Below are 13 crystals of two elements. For each, the table gives Poisson's ratio, shear modulus, bulk modulus and mean nearest-neighbour distance, calculated with PBEsol+D3(BJ) in SIESTA.

| crystal | structure | Poisson's ratio | shear modulus (GPa) | bulk modulus (GPa) | mean nearest-neighbour distance (Å) |
|---|---|---|---|---|---|
| HgTe | wurtzite | 0.40 | 11 | 51.61 | 2.798 |
| CdSe | zinc blende | 0.40 | 13 | 58.77 | 2.600 |
| HgS | zinc blende | 0.41 | 13 | 66.09 | 2.540 |
| NaBr | rock salt | 0.27 | 15 | 27.05 | 2.906 |
| ZnTe | wurtzite | 0.34 | 20 | 54.27 | 2.623 |
| InAs | Pa-3 | 0.31 | 26 | 61.00 | 2.626 |
| InAs | zinc blende | 0.31 | 26 | 61.26 | 2.627 |
| AlSb | zinc blende | 0.28 | 29 | 58.00 | 2.653 |
| InP | wurtzite | 0.30 | 32 | 69.31 | 2.536 |
| In2O3 | R-3c | 0.33 | 61 | 160.04 | 2.136 |
| GeO2 | rutile | 0.36 | 65 | 212.14 | 1.898 |
| MgO | rock salt | 0.17 | 143 | 166.30 | 2.101 |
| SiO2 | rutile | 0.22 | 209 | 300.65 | 1.767 |

Poisson's ratio and shear modulus tend to move in opposite directions. Where the Poisson's ratio is higher, the shear modulus is mostly lower. GeO2 goes against this. Its Poisson's ratio is higher than that of NaBr, 0.36 against 0.27. Yet its shear modulus is higher: 65 GPa against 15 GPa.